**Computed band gap, density of states near the Fermi level and mean nearest-neighbour distance for a set of crystals of three elements**

For 13 crystals of three elements I computed the band gap, density of states near the Fermi level and mean nearest-neighbour distance with SCAN in VASP 6.6.1. The table gives the results. The mean atomic mass requires no calculation beyond the formula itself.

| crystal | band gap (eV) | DOS within 0.2 eV of the Fermi level (states/eV per atom) | mean atomic mass (u) | mean nearest-neighbour distance (Å) |
|---|---|---|---|---|
| InAg5Sn2 (Pmm2) | 0.00 | 0.255 | 111.4 | 2.929 |
| Hf2Al3Ni (R-3m) | 0.00 | 0.786 | 82.8 | 2.658 |
| SiPbAs2 (R3m) | 0.00 | 0.444 | 96.3 | 2.532 |
| Si3GeSn2 (P3m1) | 0.00 | 0.228 | 65.7 | 2.477 |
| Pd6SiGe2 (P-6) | 0.00 | 0.203 | 90.2 | 2.460 |
| AuIrGe2 (Pmn2_1) | 0.00 | 0.305 | 133.6 | 2.458 |
| Hf2SnC (P6_3/mmc) | 0.00 | 0.349 | 121.9 | 2.457 |
| AlBSb2 (R3m) | 0.00 | 0.025 | 70.3 | 2.393 |
| CoNi6Pt (R-3m) | 0.00 | 0.948 | 75.8 | 2.384 |
| TaNbN2 (P-6m2) | 0.00 | 0.051 | 75.5 | 2.220 |
| KCu4O3 (P4/mmm) | 0.00 | 0.594 | 42.7 | 2.139 |
| TiBiO3 (cubic perovskite) | 0.00 | 0.463 | 61.0 | 2.130 |
| BaCrO3 (cubic perovskite) | 0.00 | 0.706 | 47.5 | 2.128 |

- Broadly, the mean atomic mass rises with the mean nearest-neighbour distance across the table, though not in every case.
- One exception is Hf2Al3Ni: its mean nearest-neighbour distance is larger than that of AuIrGe2 (2.658 Å against 2.458 Å), yet its mean atomic mass is lower (82.8 u against 133.6 u).
- I also see the tendency broken for Si3GeSn2 against Hf2SnC. With 2.477 Å, Si3GeSn2 has a larger mean nearest-neighbour distance than Hf2SnC (2.457 Å), while its mean atomic mass (65.7 u) is lower than that of Hf2SnC (121.9 u).
- At the top of the range in mean nearest-neighbour distance is InAg5Sn2 with 2.929 Å, at the bottom BaCrO3 with 2.128 Å.
- For Si3GeSn2 the mean nearest-neighbour distance is 2.477 Å and the mean atomic mass 65.7 u. For Hf2SnC the mean nearest-neighbour distance is similar at 2.457 Å, but the mean atomic mass is clearly different at 121.9 u.